## Maximum shift of a host atom, outward shift of the neighbours and defect formation energy of point defects in crystals that contain silver

Listed here are 12 point defects in crystals that contain silver with their maximum shift of a host atom, outward shift of the neighbours and defect formation energy, all calculated at the PBEsol level using VASP 6.6.1.

```
crystal   crystal structure                                                defect  max. shift of a host atom (Å)  mean outward shift of neighbours (Å)  defect formation energy (eV)
SrAg2Ge2             I4/mmm                   Ag-on-Sr antisite, cell of 25 atoms                            0.1                                -0.010                           3.6
AgW3             Cu3Au type                    W-on-Ag antisite, cell of 32 atoms                            0.0                                 0.017                           2.2
LaAgSb2              P4/nmm            Sb vacancy (4-fold site), cell of 31 atoms                            0.2                                -0.184                           2.1
AlCu2Ag2               I4mm  Ag vacancy (next to 8 Ag and 5 Cu), cell of 24 atoms                            0.2                                -0.060                           1.1
AgO                  I4_1/a            Ag vacancy (2-fold site), cell of 31 atoms                            0.3                                 0.276                           1.1
CdAg3              P6_3/mmc                          Cd vacancy, cell of 23 atoms                            0.1                                -0.041                           0.9
CoAgO2                 R-3m                   Co-on-Ag antisite, cell of 28 atoms                            0.2                                -0.233                           0.7
MgAg3                I4/mmm     Mg-on-Ag antisite (site 1 of 2), cell of 32 atoms                            0.1                                 0.017                           0.6
AlAg                WC type                          Ag vacancy, cell of 35 atoms                            0.1                                -0.057                           0.3
AgAuTe4                P2/c                   Ag-on-Au antisite, cell of 24 atoms                            0.1                                 0.048                           0.3
ZnAg3              P6_3/mmc                   Zn-on-Ag antisite, cell of 24 atoms                            0.1                                -0.020                           0.1
Ag4TeSe                  Pc                   Se-on-Te antisite, cell of 24 atoms                            0.2                                -0.056                           0.0
```

The outward shift of the neighbours and the defect formation energy do not appear to be related here in any clear way. The highest defect formation energy belongs to the Ag-on-Sr antisite in SrAg2Ge2 (3.6 eV), the lowest defect formation energy to the Se-on-Te antisite in Ag4TeSe (0.0 eV). Only neutral defects are considered, and atoms are exchanged with the pure elements.